The density and volume per atom listed here for 6 crystals that contain carbon are calculated values. We obtained them with PET-OMAD-S in UPET 0.3.1. Keep in mind that the mean atomic mass is fixed by the formula alone and is not a calculated result.

| crystal | structure | density (g/cm³) | volume per atom (Å³) | mean atomic mass (u) |
|---|---|---|---|---|
| Hf2CN | C2 | 13.46 | 11.8 | 96 |
| Hf4C3N | R-3m | 13.16 | 12.0 | 96 |
| TiTa2C3 | P-3m1 | 11.63 | 10.6 | 74 |
| HfTiC2 | P3m1 | 7.75 | 13.4 | 63 |
| Si4SnC | Imm2 | 3.67 | 18.3 | 41 |
| SiC | Iba2 | 3.36 | 9.9 | 20 |

Within this set, there is no clear link between volume per atom and mean atomic mass.